The table lists the volume per atom, density, effective hole mass and band gap of 14 crystals that contain zinc, as calculated with PBE in VASP 6.6.1.

```
crystal      structure  volume per atom (Å³)  density (g/cm³)  hole mass (mₑ)  band gap (eV)
MgZnAl4O8           Cm                 10.05             3.84            3.97            3.3
Sr3ZnPtO6         R-3c                 14.06             6.65            1.79            2.5
Mg9ZnCd2O12       C2/m                 10.34             4.69            1.03            2.5
ZnHg2Se3            C2                 27.25             7.14            1.02            1.0
CaZn3O4             Pm                 13.63             4.57            0.75            1.3
CaZn5O6           P31m                 13.17             4.86            0.72            1.2
MgZnCd2S4          I-4                 23.70             3.88            0.42            1.8
Y4MgZnSe8        F-43m                 27.91             4.58            0.41            0.7
Zn3PbTe4          P3m1                 33.38             5.68            0.36            0.8
CdZnS2            Ima2                 23.02             4.36            0.36            1.3
Zn2CdSe3        Cmc2_1                 25.50             5.21            0.23            0.9
Zn5Te2Se2S         R3m                 25.22             5.08            0.20            0.4
Zn6CdHgSe8          Cm                 25.19             5.51            0.20            0.4
Zn3CdTe4          Amm2                 31.16             5.46            0.17            0.8
```

Of all crystals listed, MgZnAl4O8 has the largest effective hole mass (3.97 mₑ), while Zn3CdTe4 has the smallest (0.17 mₑ). The table shows a tendency for the band gap to be larger in crystals whose effective hole mass is larger.

One exception concerns ZnHg2Se3 and MgZnCd2S4. The effective hole mass is larger for ZnHg2Se3 (1.02 mₑ) than for MgZnCd2S4 (0.42 mₑ), while the band gap of ZnHg2Se3, at 1.0 eV, is smaller than that of MgZnCd2S4, at 1.8 eV. The tendency is also not followed by Y4MgZnSe8 relative to Zn2CdSe3. At 0.41 mₑ, the effective hole mass of Y4MgZnSe8 is larger than that of Zn2CdSe3 (0.23 mₑ), whereas the band gap of Y4MgZnSe8, at 0.7 eV, is smaller than that of Zn2CdSe3, at 0.9 eV.